**Calculated density of states near the Fermi level and net spin moment per atom for crystals of space group R-3m**

Using FLEUR and WC, we determined the density of states near the Fermi level and net spin moment per atom of 14 crystals of space group R-3m. The table summarizes these results. Structural relaxation had been performed beforehand with PBEsol. Values of the mean atomic mass were taken from the formula of each crystal rather than from the calculations.

| crystal | DOS within 0.2 eV of the Fermi level (states/eV per atom) | net moment per atom (μB) | mean atomic mass (u) |
|---|---|---|---|
| MnFeCo3Pt3 | 1.02 | 1.46 | 109.10 |
| Fe2SbBr | 1.31 | 1.23 | 78.34 |
| Ni3Pt | 1.56 | 0.58 | 92.79 |
| FeNi3 | 1.22 | 1.06 | 57.98 |
| MnFeCo3Pd3 | 0.99 | 1.53 | 75.86 |
| NiCu2Ag | 0.55 | 0.00 | 73.41 |
| ZrCrN2 | 0.21 | 0.50 | 42.81 |
| Ni3Au | 1.46 | 0.43 | 93.26 |
| Fe2Co3Ni3 | 1.40 | 1.51 | 58.07 |
| Fe4Rh | 1.39 | 1.99 | 65.26 |
| CoNiMo2Si2 | 0.90 | 0.30 | 60.95 |
| CoRu | 1.38 | 0.42 | 80.00 |
| RbNdTe2 | 4.00 | 0.75 | 121.23 |
| FeCo3 | 1.14 | 1.77 | 58.16 |

The largest net spin moment per atom in the table was found for Fe4Rh, at 1.99 μB, and the smallest for NiCu2Ag, at 0.00 μB. Within this set of crystals, the net spin moment per atom showed no clear dependence on the density of states near the Fermi level. The net spin moment per atom of Fe4Rh (1.99 μB) and that of CoRu (0.42 μB) differed clearly, although their density of states near the Fermi level was nearly the same, at 1.39 states/eV per atom and 1.38 states/eV per atom.